Point defects in crystals that contain oxygen: maximum atomic spin moment and maximum gap near the Fermi level

For 8 point defects in crystals that contain oxygen, the table gives the maximum atomic spin moment and maximum gap near the Fermi level as calculated with revTPSS. The calculations were run in VASP. Before these calculations, the structures had been relaxed with r2SCAN.

\begin{tabular}{lrrrr}
\hline
crystal & crystal structure & defect & max. spin moment of an atom (μB) & max. gap near the Fermi level (eV) \\
\hline
Sr2MnO4 & I4/mmm & Mn-on-Sr antisite, cell of 28 atoms & 4.415 & 0.28 \\
MgZnO2 & Pm & Cu-doped, cell of 24 atoms & 0.616 & 0.66 \\
CaAs2O6 & P-31m & Sn-doped, cell of 27 atoms & 0.067 & 3.68 \\
SrSnO3 & R-3 & In-doped, cell of 30 atoms & 0.140 & 2.77 \\
GeO2 & P4\_12\_12 & Ge vacancy, cell of 23 atoms & 0.806 & 1.56 \\
Li7NbO6 & R3 & Nb interstitial, cell of 29 atoms & 0.729 & 2.42 \\
GeSnO4 & I-4m2 & In-doped, cell of 30 atoms & 0.141 & 1.40 \\
Mg2Zr3O8 & P6\_3mc & Zr vacancy, cell of 25 atoms & 0.573 & 2.91 \\
\hline
\end{tabular}

There is a general tendency for the maximum gap near the Fermi level to fall as the maximum atomic spin moment rises, though not in every case. This does not hold for the Ge vacancy in GeO2 and Cu-doped MgZnO2. Although the Ge vacancy in GeO2 has a larger maximum atomic spin moment, 0.806 μB against 0.616 μB, its maximum gap near the Fermi level of 1.56 eV is larger than the 0.66 eV of Cu-doped MgZnO2. Of all the crystals here, the Mn-on-Sr antisite in Sr2MnO4 has the largest maximum atomic spin moment (4.415 μB), while Sn-doped CaAs2O6 has the smallest (0.067 μB).